Table of point defects in crystals that contain caesium with their computed gap between filled and empty levels and maximum atomic spin moment

Each row is one of 7 point defects in crystals that contain caesium, and the columns give the gap between filled and empty levels and maximum atomic spin moment. The numbers are calculated, using r2SCAN as implemented in the unnamed plane-wave code. One thing to keep in mind is that the structures were relaxed with PBEsol before these calculations were done.

| crystal | crystal structure | defect | gap between filled and empty levels (eV) | max. spin moment of an atom (μB) |
|---|---|---|---|---|
| CsLaS2 | R-3m | Cd-doped, cell of 28 atoms | 0.00 | 0.1 |
| CsGeBr3 | R3m | Al-doped, cell of 35 atoms | 0.08 | 0.2 |
| CsGdCdTe3 | Cmcm | Bi-doped, cell of 36 atoms | 0.21 | 7.0 |
| CsNbWO6 | Imma | W vacancy, cell of 35 atoms | 0.23 | 0.7 |
| Cs3RbI2Br2 | R-3m | I vacancy, cell of 31 atoms | 0.33 | 0.0 |
| CsRb3H4 | Pm-3m | H vacancy (next to 2 Cs and 4 Rb), cell of 31 atoms | 0.36 | 0.0 |
| CsAs4F13 | I-4 | S-doped, cell of 36 atoms | 1.24 | 0.3 |

Sorting by maximum atomic spin moment tells you little about the gap between filled and empty levels. The two don't follow each other in any obvious way in this set.